# Defect formation energy and maximum gap near the Fermi level of point defects in crystals that contain aluminium

The 8 point defects in crystals that contain aluminium in the table below were treated with PBEsol in the unnamed plane-wave code, and their calculated defect formation energy and maximum gap near the Fermi level are listed.

\begin{tabular}{lrrrr}
\hline
crystal & crystal structure & defect & defect formation energy (eV) & max. gap near the Fermi level (eV) \\
\hline
Al2GaAs2P & Cm & Cu interstitial, cell of 37 atoms & 1.77 & 1.18 \\
Al2GaInN4 & P-42m & Al-on-In antisite, cell of 32 atoms & -3.13 & 2.00 \\
Al3Ga2InN6 & Cm & N vacancy (site 2 of 6), cell of 35 atoms & 4.45 & 1.89 \\
LiAl5O8 & Pmna & O vacancy (site 2 of 3), cell of 27 atoms & 6.66 & 2.62 \\
AlP & wurtzite & P-on-Al antisite, cell of 48 atoms & 1.65 & 0.90 \\
Al6Sb3As2P & Pm & As-on-Al antisite (site 4 of 6), cell of 48 atoms & 1.56 & 0.26 \\
Al3InP4 & I-42m & In-on-Al antisite (site 2 of 2), cell of 32 atoms & 0.90 & 1.50 \\
ScAlN2 & P4/mmm & N vacancy (next to 2 Al and 4 Sc), cell of 31 atoms & 3.65 & 0.28 \\
\hline
\end{tabular}

Of the crystals considered, the O vacancy in LiAl5O8 has the largest maximum gap near the Fermi level, at 2.62 eV, whereas the As-on-Al antisite in Al6Sb3As2P, at 0.26 eV, has the smallest. No clear relationship between the maximum gap near the Fermi level and the defect formation energy is apparent in this table. In each case the defect carries no charge, and the energy is referenced to exchange of atoms with the pure elements.